Crystals that contain strontium: product of resistivity and mean free path and volume per atom

8 crystals that contain strontium, product of resistivity and mean free path and volume per atom. All values calculated with r2SCAN in the unnamed plane-wave code.

| crystal | structure | resistivity × mean free path (×10⁻¹⁶ Ω m²) | volume per atom (Å³) |
|---|---|---|---|
| SrLiO2 | P4/mmm | 10.8 | 13.22 |
| SrRh2 | cubic Laves | 9.5 | 18.95 |
| SrRhGe3 | I4mm | 18.9 | 20.13 |
| SrGa2Ag3 | P6/mmm | 14.0 | 20.85 |
| SrPdAs | P6_3/mmc | 16.3 | 23.73 |
| Sr3GaO | Pm-3m | 21.8 | 26.87 |
| SrMg2AlIn | I4mm | 15.0 | 26.87 |
| Sr3ZnO | Pm-3m | 19.7 | 27.45 |

As a tendency, volume per atom is larger in crystals whose product of resistivity and mean free path is larger. One exception: SrRhGe3, with product of resistivity and mean free path 18.9 ×10⁻¹⁶ Ω m², has a volume per atom of 20.13 Å³, while SrMg2AlIn, with product of resistivity and mean free path 15.0 ×10⁻¹⁶ Ω m², has 26.87 Å³. So SrRhGe3 has the larger product of resistivity and mean free path but its volume per atom is smaller. The largest volume per atom belongs to Sr3ZnO, at 27.45 Å³. The smallest belongs to SrLiO2, at 13.22 Å³.